**Table of maximum shift of a host atom, outward shift of the neighbours and defect formation energy for point defects in crystals that contain scandium**

Below are the maximum shift of a host atom, outward shift of the neighbours and defect formation energy of 12 point defects in crystals that contain scandium. All values come from calculations with PET-MAD-S 1.6 in UPET.

```
crystal    crystal structure                                                      defect  max. shift of a host atom (Å)  mean outward shift of neighbours (Å)  defect formation energy (eV)
Sc7P3                 P6_3mc                  Sc vacancy (site 1 of 3), cell of 39 atoms                          0.356                                 0.048                         2.536
ScRuP                  P-62m                                Sc vacancy, cell of 26 atoms                          0.340                                -0.009                         3.156
LaScSb                I4/mmm                         Sb-on-Sc antisite, cell of 30 atoms                          0.315                                -0.003                        -0.173
ScNbSi2               Pmc2_1  Si vacancy (next to 4 Nb, 3 Sc and 2 Si), cell of 31 atoms                          0.208                                -0.028                         2.302
ScNbB2                Pmn2_1                                Nb vacancy, cell of 31 atoms                          0.136                                 0.011                         4.650
ScIn3             Cu3Au type                                In vacancy, cell of 31 atoms                          0.133                                -0.064                         0.146
YSc5N6                  P2/m                   N vacancy (site 3 of 4), cell of 23 atoms                          0.116                                 0.064                         4.393
Y2Sc2InN5                 Cm           In-on-Sc antisite (site 2 of 2), cell of 30 atoms                          0.105                                 0.058                         4.289
ScAl2            cubic Laves                                Al vacancy, cell of 23 atoms                          0.081                                -0.074                         1.003
ScN                rock salt                                 N vacancy, cell of 31 atoms                          0.074                                 0.074                         4.472
ScPd7As2              I4/mmm                 Pd vacancy (10-fold site), cell of 29 atoms                          0.069                                -0.023                         0.811
ScTaB4                  Pmmm                                Sc vacancy, cell of 23 atoms                          0.031                                -0.016                         3.689
```

In this table, the maximum shift of a host atom and the defect formation energy show no clear relation to each other. The maximum shift of a host atom ranges from 0.031 Å for the Sc vacancy in ScTaB4 to 0.356 Å for the Sc vacancy in Sc7P3. All defects are taken as neutral. Their energies refer to atoms exchanged with the pure elements.